### Surface energy, work function and mean nearest-neighbour distance of films with (001) faces

Using CP2K with PBE, I obtained surface energy, work function and mean nearest-neighbour distance for 10 films with (001) faces. These are listed in the table.

```
crystal	crystal structure	film	surface energy (J/m²)	work function (eV)	mean nearest-neighbour distance (Å)
TaW2(001)	Fmmm	6.8 Å	3.366	4.963	2.76
NbC(001)	rock salt	11.1 Å	1.484	3.789	2.18
Ta(001)	bcc	6.6 Å	2.796	3.861	2.79
Pd2SiGe(001)	P2_1	16.1 Å	0.803	4.307	2.46
Ni2Mo(001)	Immm	7.6 Å	2.546	5.015	2.53
TiSi(001)	Pnma	9.9 Å	2.442	3.989	2.47
MoGe2(001)	Pnma	8.5 Å	2.121	4.056	2.60
RuGe(001)	P2_13	9.7 Å	1.608	4.652	2.49
Co3NiSi4(001)	P2_1	8.9 Å	1.411	4.692	2.31
WGe2(001)	I4/mmm	12.3 Å	1.456	4.310	2.71
```

Sorting by surface energy shows a tendency: the crystals with a higher surface energy mostly have a larger mean nearest-neighbour distance. An exception is TiSi(001): its surface energy (2.442 J/m²) is higher than that of WGe2(001) (1.456 J/m²), yet its mean nearest-neighbour distance (2.47 Å) is smaller than that of WGe2(001) (2.71 Å).